## Computed maximum gap near the Fermi level and maximum atomic spin moment for a set of point defects in crystals that contain oxygen

The table lists the calculated maximum gap near the Fermi level and maximum atomic spin moment of 13 point defects in crystals that contain oxygen. All values were obtained with PBEsol in SIESTA. Structural relaxation was done in advance, with PBE.

| crystal | crystal structure | defect | max. gap near the Fermi level (eV) | max. spin moment of an atom (μB) |
|---|---|---|---|---|
| Ta2O5 | C2/m | Ta vacancy, cell of 27 atoms | 1.64 | 1.380 |
| ZrTiO4 | I-4m2 | In-doped, cell of 30 atoms | 2.66 | 0.183 |
| Al3GaO6 | R3 | Ga vacancy, cell of 39 atoms | 4.15 | 0.455 |
| GaInCdO4 | Imma | Cd vacancy, cell of 27 atoms | 0.70 | 0.527 |
| ScFe2BiO6 | R3 | Al-doped, cell of 40 atoms | 0.88 | 3.762 |
| BaZrO3 | Cmmm | 8.33% N, +0.8% biaxial strain in the (110) plane | 1.96 | 0.616 |
| HfO2 | P4_2/nmc | Nb-doped, cell of 24 atoms | 3.31 | 0.752 |
| YNbSi2O8 | I-4 | B-doped, cell of 24 atoms | 2.22 | 0.219 |
| ZrO2 | P4_2/nmc | Nb-doped, cell of 24 atoms | 3.31 | 0.718 |
| Ge2N2O | Cmc2_1 | 16.7% H | 1.48 | 0.203 |
| La5YO9 | P3m1 | La vacancy (site 5 of 5), cell of 44 atoms | 3.80 | 0.237 |
| La2HfWO8 | Pc | La vacancy (site 2 of 2), cell of 23 atoms | 2.77 | 0.598 |
| LuTaO4 | C2/c | Ta vacancy, cell of 23 atoms | 3.17 | 1.070 |

In the table, the maximum atomic spin moment of Al-doped ScFe2BiO6 (3.762 μB) is the largest, and that of In-doped ZrTiO4 (0.183 μB) the smallest. Within this table, knowing the maximum gap near the Fermi level of a crystal does not indicate its maximum atomic spin moment.